### Calculated lattice parameter c, maximum zone-centre phonon frequency without LO shift and elastic constant C44 of crystals of space group P-31m that contain nitrogen

The table lists the lattice parameter c, maximum zone-centre phonon frequency without LO shift and elastic constant C44 of 6 crystals of space group P-31m that contain nitrogen, calculated with MACE-MPA-0 in MACE.

| crystal | c (Å) | max. phonon at Γ, no LO shift (cm⁻¹) | C44 (GPa) |
|---|---|---|---|
| HfMo5N6 | 5.7750 | 622.8 | 172 |
| HfW5N6 | 5.8061 | 600.8 | 195 |
| HfTi5N6 | 5.3274 | 568.5 | 101 |
| HfNb5N6 | 5.7322 | 517.5 | 135 |
| V6PN2 | 4.6327 | 513.3 | 74 |
| Ti6NO2 | 4.7856 | 485.9 | 101 |

The highest maximum zone-centre phonon frequency without LO shift in the table belongs to HfMo5N6 (622.8 cm⁻¹), the lowest to Ti6NO2 (485.9 cm⁻¹). The maximum zone-centre phonon frequency without LO shift generally follows the lattice parameter c. A larger lattice parameter c usually comes with a higher maximum zone-centre phonon frequency without LO shift, though not in every case. HfW5N6 and HfMo5N6 go against this tendency. The lattice parameter c of HfW5N6 is larger (5.8061 Å against 5.7750 Å), while its maximum zone-centre phonon frequency without LO shift is lower: 600.8 cm⁻¹ against 622.8 cm⁻¹.